The following table gives the effective electron mass and band gap for 7 crystals of space group C2/m that contain oxygen. The values are results of LDA calculations run in CP2K 2026.2. All calculations used structures that had previously been relaxed with PBE. The column for mean atomic mass requires no calculation, since it is determined by the chemical formula.

\begin{tabular}{lrrr}
\hline
crystal & electron mass (mₑ) & mean atomic mass (u) & band gap (eV) \\
\hline
Si3SnO8 & 0.4 & 27.58 & 2.830 \\
MgGeO3 & 0.3 & 28.99 & 1.892 \\
ScGaO3 & 0.4 & 32.54 & 3.131 \\
Zn2As2O7 & 0.3 & 35.69 & 1.601 \\
ZnSnO3 & 0.1 & 46.42 & 0.374 \\
InCu7O4 & 0.2 & 51.97 & 0.544 \\
LaInCu2O4 & 0.5 & 55.60 & 0.922 \\
\hline
\end{tabular}

Ordering the crystals by mean atomic mass shows that the band gap mostly runs the other way. Those with a higher mean atomic mass usually have a smaller band gap. The trend does not hold for all pairs. The mean atomic mass of LaInCu2O4 is higher than that of ZnSnO3 (55.60 u against 46.42 u), but its band gap is larger (0.922 eV against 0.374 eV). Among the entries, ScGaO3 has the largest band gap, at 3.131 eV, and ZnSnO3 has the smallest band gap, at 0.374 eV.